## Lattice parameter a and minimum direct gap in a set of crystals of space group P4/mmm that contain oxygen

This table covers 14 crystals of space group P4/mmm that contain oxygen. For each crystal it gives the lattice parameter a and minimum direct gap. The values come from calculations with PBE+U, run in VASP.

```
crystal	a (Å)	minimum direct gap (eV)
Ce3HfO8	3.80	2.21
NaLaTi2O6	3.92	2.52
Ti2Ge3SnO9	3.97	2.03
LaBi2ClO4	3.99	1.62
Sr3Ti2SnO9	4.03	2.77
Ti2SnPb3O9	4.04	2.36
TiSnPb2O6	4.06	2.20
NaLaHf2O6	4.08	3.71
ZrTiPb2O6	4.10	2.26
Ba3Ti2SnO9	4.11	2.27
NaLaZr2O6	4.11	3.35
BaZr2SnO6	4.21	3.12
SrCaHf2O6	5.83	3.78
SrCaZr2O6	5.88	3.37
```

SrCaHf2O6 has the largest minimum direct gap in the table, at 3.78 eV. LaBi2ClO4 has the smallest, at 1.62 eV. The table shows a tendency. The minimum direct gap mostly grows with the lattice parameter a. TiSnPb2O6 and NaLaTi2O6 form an exception. TiSnPb2O6 has the larger lattice parameter a of the two, with 4.06 Å against 3.92 Å. Its minimum direct gap, however, is smaller, with 2.20 eV against 2.52 eV. Whether each of these crystals can be made is not shown by these calculations. Some have so far existed only on paper.